This entry collects electron affinity, ionisation energy and surface energy for 14 films that contain oxygen. None of the values is measured: I calculated all of them in GPAW 26.7.0 with LDA.

```
crystal,crystal structure,film,electron affinity (eV),ionisation energy (eV),surface energy (J/m²)
MgSnO3(11-20),R-3,5.2 Å,5.07,7.115,1.624
TiNbO4(100),P-42_1m,9.4 Å,4.80,4.872,1.096
V2Mn2O7(010),C2/m,4.3 Å,4.57,4.697,0.968
SrTiO3(100),I4/mcm,8.2 Å,4.02,6.527,1.360
HfTiO4(100),I-4m2,3.9 Å,3.78,7.494,0.903
ZrSiO4(110),I4_1/amd,7.0 Å,3.77,8.069,1.518
MgZnO2(010),Cm,4.9 Å,3.74,5.884,1.457
SiO2(110),C222_1,4.3 Å,3.08,8.630,0.652
MgSiO3(001),Pnma,4.8 Å,2.90,6.333,1.576
CaHfO2F2(11-20),R3m,5.5 Å,2.88,7.296,0.990
ZrHfO4(010),Pmmn,5.3 Å,2.40,4.887,2.060
Na4Br2O(001),I4/mmm,7.3 Å,2.33,4.548,0.218
Al2O3(0001),R-3c,8.6 Å,1.94,6.706,2.067
MgO(001),rock salt,8.3 Å,1.79,5.529,1.156
```

The electron affinity does not follow the surface energy in any clear way here. Of the crystals listed, Al2O3(0001) has the highest surface energy, 2.067 J/m², and Na4Br2O(001) the lowest, 0.218 J/m².